Calculations with LDA in VASP 6.6.1 were performed for 16 crystals that contain titanium, and the resulting minimum direct gap and density are collected in the table below.

| crystal | structure | minimum direct gap (eV) | density (g/cm³) |
|---|---|---|---|
| HfTiO4 | Pc | 2.950 | 7.71 |
| Zr3TiSe8 | Pmm2 | 0.243 | 5.96 |
| Sc2TiGeO6 | R3 | 1.681 | 4.47 |
| Ba2ZrTiO6 | Pmm2 | 2.630 | 6.27 |
| Ti2Bi2O7 | Fd-3m | 2.607 | 7.79 |
| ZrHf2TiO8 | P-42m | 3.402 | 8.34 |
| Sr2TiO4 | I4/mmm | 2.088 | 5.22 |
| HfTiO4 | I4_1/a | 3.334 | 7.90 |
| MgTiN2 | P3m1 | 1.772 | 3.94 |
| Sc2TiSiO7 | Cm | 4.213 | 3.52 |
| Zr2HfTiO8 | C222 | 2.997 | 5.66 |
| TiSi2N4 | I-42d | 1.828 | 3.70 |
| SrTiSnPbO6 | I-4 | 2.897 | 7.52 |
| HfTiO4 | Pmc2_1 | 3.116 | 4.50 |
| Ti2SnPb3O9 | Pmm2 | 2.070 | 8.65 |
| HfTiC2 | R3m | 0.226 | 7.46 |

The values of the density and of the minimum direct gap show no evident relation to each other in this table. SrTiSnPbO6 and HfTiC2 have nearly the same density (7.52 g/cm³ and 7.46 g/cm³), but clearly different values of the minimum direct gap (2.897 eV and 0.226 eV). The lowest density is obtained for Sc2TiSiO7, with 3.52 g/cm³, and the highest for Ti2SnPb3O9, with 8.65 g/cm³.